## Computed shear modulus and elastic constant C12 for crystals of two elements

For 7 crystals of two elements, the shear modulus and elastic constant C12 were calculated with Tersoff in LAMMPS 22 Jul 2025 and are given in the table.

```json
[
  {"crystal": "GaAs", "structure": "zinc blende", "shear modulus (GPa)": 39, "C12 (GPa)": 48.3},
  {"crystal": "GaAs", "structure": "wurtzite", "shear modulus (GPa)": 39, "C12 (GPa)": 46.4},
  {"crystal": "ZnO", "structure": "wurtzite", "shear modulus (GPa)": 48, "C12 (GPa)": 116.3},
  {"crystal": "Si9Ge", "structure": "I-4", "shear modulus (GPa)": 53, "C12 (GPa)": 59.7},
  {"crystal": "Si9C", "structure": "R3m", "shear modulus (GPa)": 53, "C12 (GPa)": 110.7},
  {"crystal": "SiC", "structure": "R3m", "shear modulus (GPa)": 182, "C12 (GPa)": 123.2},
  {"crystal": "SiC", "structure": "P6_3mc", "shear modulus (GPa)": 182, "C12 (GPa)": 122.9}
]
```

A higher shear modulus mostly goes with a higher elastic constant C12 in this table. Compared with ZnO, Si9Ge goes against the tendency. Its shear modulus is higher (53 GPa against 48 GPa), but its elastic constant C12 is lower (59.7 GPa against 116.3 GPa). The highest elastic constant C12 in the table belongs to SiC (R3m), at 123.2 GPa, and the lowest to GaAs (wurtzite), at 46.4 GPa.